We calculated the volume per atom, transverse speed of sound and Poisson's ratio of 13 crystals of space group P-6m2 with MACE-MPA-0 in MACE, and the table summarizes the results.

| crystal | volume per atom (Å³) | transverse speed of sound (km/s) | Poisson's ratio |
|---|---|---|---|
| PtRu5 | 14.1 | 3.567 | 0.271 |
| NiAg9 | 17.4 | 1.732 | 0.344 |
| Nb4MoC2N3 | 10.9 | 4.179 | 0.338 |
| CoIrRu2 | 13.4 | 3.521 | 0.270 |
| NiPtIr6 | 14.3 | 2.413 | 0.337 |
| InAgSn2 | 27.1 | 1.050 | 0.413 |
| Mg3BiAs2P | 29.8 | 1.655 | 0.390 |
| LuGaIn2O6 | 13.2 | 2.791 | 0.337 |
| Ru6WMo | 14.5 | 3.569 | 0.285 |
| YMn6Si3Ge2Sn | 14.6 | 3.414 | 0.223 |
| ZrHf5N6 | 11.8 | 3.443 | 0.262 |
| Sc5Al3N8 | 12.2 | 4.578 | 0.309 |
| InNi2Ag | 16.7 | 1.913 | 0.353 |

Crystals with a larger volume per atom mostly have a lower transverse speed of sound, though this is a tendency and not a strict rule. Ru6WMo and LuGaIn2O6 go against this trend. Ru6WMo has the larger volume per atom of the two (14.5 Å³ against 13.2 Å³), yet its transverse speed of sound (3.569 km/s) is higher than that of LuGaIn2O6 (2.791 km/s). The volume per atom ranges from 10.9 Å³ for Nb4MoC2N3 to 29.8 Å³ for Mg3BiAs2P.